Here the calculated Debye temperature, elastic constant C13, Poisson's ratio and formation energy are shown for 7 crystals of space group P3m1. The values come from PBEsol calculations carried out in VASP 6.6.1. These results do not tell whether every crystal listed can actually be made. Some are known only from calculations.

<table>
<tr><th>crystal</th><th>elastic Debye temperature (K)</th><th>C13 (GPa)</th><th>Poisson's ratio</th><th>formation energy (eV/atom)</th></tr>
<tr><td>TiTa3N2</td><td>433.8</td><td>191</td><td>0.30</td><td>−1.11</td></tr>
<tr><td>Zn4SiGeO8</td><td>358.6</td><td>94</td><td>0.40</td><td>−1.76</td></tr>
<tr><td>Mg3Zn2CdS6</td><td>305.0</td><td>44</td><td>0.35</td><td>−1.06</td></tr>
<tr><td>Cd2HgSeS2</td><td>184.0</td><td>41</td><td>0.37</td><td>−0.44</td></tr>
<tr><td>MgCd2SeS2</td><td>224.6</td><td>40</td><td>0.37</td><td>−0.84</td></tr>
<tr><td>Ga4SbAs2P</td><td>312.8</td><td>29</td><td>0.26</td><td>−0.23</td></tr>
<tr><td>Zn3HgTe4</td><td>191.6</td><td>28</td><td>0.31</td><td>−0.31</td></tr>
</table>

The elastic constant C13 mostly runs against the formation energy, so that a higher formation energy tends to come with a lower elastic constant C13. This does not hold for TiTa3N2 and Zn4SiGeO8. Although TiTa3N2 has the higher formation energy of the two (−1.11 eV/atom against −1.76 eV/atom), its elastic constant C13 is higher, at 191 GPa against 94 GPa.